**Crystals of space group R3m: estimated Vickers hardness and elastic constant C12**

The table below lists the estimated Vickers hardness and elastic constant C12 of 15 crystals of space group R3m, and every value in it was calculated with PBE in the unnamed code.

| crystal | estimated Vickers hardness (GPa) | C12 (GPa) |
|---|---|---|
| Al5As2P3 | 6.65 | 47 |
| SiC | 28.04 | 105 |
| AlIn3As2P2 | 4.69 | 37 |
| Al2SbAs | 5.01 | 33 |
| Ga2SbAs | 4.92 | 30 |
| AlBSb2 | 6.09 | 31 |
| Ga2AsP | 6.90 | 38 |
| GaAlSb2 | 4.38 | 28 |
| GaInSb2 | 3.40 | 25 |
| GaAlAs2 | 6.08 | 38 |
| AlGa2In2Sb5 | 3.50 | 27 |
| InBSbP | 6.69 | 35 |
| In4SbAsP2 | 3.63 | 34 |
| Ga4SbAsP2 | 5.59 | 40 |
| AlGaSbAs | 5.14 | 32 |

Reading down the column, we find that the estimated Vickers hardness is highest for SiC, at 28.04 GPa, and lowest for GaInSb2, at 3.40 GPa. The elastic constant C12 and the estimated Vickers hardness generally go up together here: where the elastic constant C12 is higher, the estimated Vickers hardness is usually higher too. An exception can be found in AlIn3As2P2 and AlBSb2. With 37 GPa, AlIn3As2P2 has a higher elastic constant C12 than AlBSb2 with 31 GPa, yet its estimated Vickers hardness (4.69 GPa) is lower than the estimated Vickers hardness of AlBSb2 (6.09 GPa). Averaged over the 10 crystals that contain antimony, the estimated Vickers hardness is 4.83 GPa. For all the other crystals, the average is 10.47 GPa.

Keep in mind that this kind of calculation does not show whether all of these crystals can be made. Some of them are known only from theory.